### Computed data for crystals of two elements: density and elastic constant C11

All values in the table were calculated with PET-OMAD-S in UPET and give the density and elastic constant C11 of 11 crystals of two elements.

```
crystal    structure  density (g/cm³)  C11 (GPa)
NbAu7          Im-3m            17.86     164.15
LiAu2      CdI2 type            14.15     189.70
TaGa2         P6/mmm            11.32     141.84
Nb8In         I4/mmm             8.79     165.21
GaAg       CsCl type             8.77      63.21
CoSb3           Im-3             7.76     194.42
SiPb3          P-4m2             7.64      48.85
GePb     zinc blende             7.35      45.65
LaSe       rock salt             6.63     181.05
GeC      zinc blende             5.91     310.60
RbSb2    cubic Laves             5.75      56.89
```

The data show no clear connection between the density and the elastic constant C11. The density is highest for NbAu7 (17.86 g/cm³) and lowest for RbSb2 (5.75 g/cm³).